We have now calculated the volume per atom, density and band gap for 14 crystals that contain bromine, using WC in SIESTA, and the results are collected in the table.

```
crystal          structure  volume per atom (Å³)  density (g/cm³)  band gap (eV)
LiBr             rock salt                20.191             3.57           4.94
K3BrCl2               Immm                32.547             2.28           4.85
Na3I2Br              P-3m1                30.944             3.60           3.51
Sr2Br2O               Cmmm                25.368             4.60           3.19
Rb3SbBr6             Fm-3m                40.709             3.50           2.77
NaAuBr2               R-3m                24.661             6.39           0.84
AgBr             rock salt                23.075             6.76           0.76
CsSnBr3   cubic perovskite                38.241             4.27           0.20
Ni2AsBr              P-6m2                15.487             7.30           0.00
AuBr             rock salt                22.937            10.02           0.00
Y2AsBr3             P4/mmm                29.636             4.60           0.00
In2AsBr3            P4/mmm                29.661             5.08           0.00
Au2BrO3               R-3m                16.382             8.82           0.00
YInAsBr3              Pmmm                30.378             4.72           0.00
```

On the whole, the band gap goes down as the density goes up, although some crystals may not fit the trend. The trend does not hold for AgBr compared with Y2AsBr3. With 6.76 g/cm³ against 4.60 g/cm³, AgBr has the higher density, but its band gap of 0.76 eV is larger than that of Y2AsBr3, which is 0.00 eV.